Below are elastic constant C44 and Young's modulus for 17 crystals that contain lithium, as obtained from calculations with PET-OMAD-S in UPET 0.3.1.

<table>
<tr><th>crystal</th><th>structure</th><th>C44 (GPa)</th><th>Young's modulus (GPa)</th></tr>
<tr><td>Na2Li4HgPb</td><td>P4/mmm</td><td>14.6</td><td>25.7</td></tr>
<tr><td>LiPt7</td><td>Fm-3m</td><td>108.7</td><td>227.3</td></tr>
<tr><td>LiCoO2</td><td>R-3m</td><td>50.8</td><td>225.0</td></tr>
<tr><td>LiYSe2</td><td>R-3m</td><td>21.3</td><td>67.4</td></tr>
<tr><td>LiZnAs</td><td>half-Heusler</td><td>47.1</td><td>100.3</td></tr>
<tr><td>Li2AgAu</td><td>Heusler</td><td>41.9</td><td>44.5</td></tr>
<tr><td>LiAsF6</td><td>R-3</td><td>18.0</td><td>35.9</td></tr>
<tr><td>NaLiSiH6</td><td>F-43m</td><td>21.8</td><td>55.9</td></tr>
<tr><td>LiCd2Ru</td><td>Heusler</td><td>67.1</td><td>94.1</td></tr>
<tr><td>Li2TaSbO6</td><td>P4/m</td><td>68.8</td><td>240.2</td></tr>
<tr><td>LiMgSb</td><td>half-Heusler</td><td>28.0</td><td>60.5</td></tr>
<tr><td>Li2CuP</td><td>P6_3/mmc</td><td>30.5</td><td>112.0</td></tr>
<tr><td>LiMg</td><td>WC type</td><td>12.2</td><td>31.0</td></tr>
<tr><td>LiZnH2</td><td>P4/mmm</td><td>31.2</td><td>61.8</td></tr>
<tr><td>LiAlAg2</td><td>Heusler</td><td>58.7</td><td>86.8</td></tr>
<tr><td>LiI</td><td>rock salt</td><td>14.8</td><td>36.5</td></tr>
<tr><td>LiAl2Pd</td><td>Heusler</td><td>89.6</td><td>118.8</td></tr>
</table>

- The Young's modulus ranges from 25.7 GPa for Na2Li4HgPb to 240.2 GPa for Li2TaSbO6.
- The data show a tendency for Young's modulus to increase with elastic constant C44: entries with a higher elastic constant C44 mostly have a higher Young's modulus.
- Li2AgAu and LiYSe2 do not follow this tendency. Li2AgAu has the higher elastic constant C44 (41.9 GPa against 21.3 GPa), but its Young's modulus is lower (44.5 GPa against 67.4 GPa).